### Calculated density of states near the Fermi level, work function and mean nearest-neighbour distance of films with (111) faces that contain vanadium

This table shows the density of states near the Fermi level, work function and mean nearest-neighbour distance of 6 films with (111) faces that contain vanadium. None of the values is measured: all were calculated in the unnamed plane-wave code with PBEsol.

\begin{tabular}{lrrrrr}
\hline
crystal & crystal structure & film & DOS within 0.2 eV of the Fermi level (states/eV per atom) & work function (eV) & mean nearest-neighbour distance (Å) \\
\hline
VIr3(111) & Cu3Au type & 11.0 Å & 0.8 & 5.41 & 2.591 \\
V7W2(111) & – & 8 Å, W at the surface & 1.1 & 4.21 & 2.440 \\
VNi2Si3(111) & – & 12 Å, V at the surface & 0.6 & 3.96 & 2.299 \\
V(111) & – & 8 Å, V at the surface & 1.5 & 3.83 & 2.376 \\
Ta2V7(111) & – & 8 Å, Ta at the surface & 1.5 & 3.44 & 2.489 \\
Ti2V7(111) & – & 8 Å, Ti at the surface & 1.5 & 3.14 & 2.482 \\
\hline
\end{tabular}

Crystals with a larger work function tend to have a lower density of states near the Fermi level. An exception is VIr3(111). Its work function (5.41 eV) is larger than that of VNi2Si3(111) (3.96 eV), while its density of states near the Fermi level (0.8 states/eV per atom) is higher than that of VNi2Si3(111) (0.6 states/eV per atom). Among the crystals in the table, VIr3(111) has the largest work function (5.41 eV), and Ti2V7(111) has the smallest work function (3.14 eV).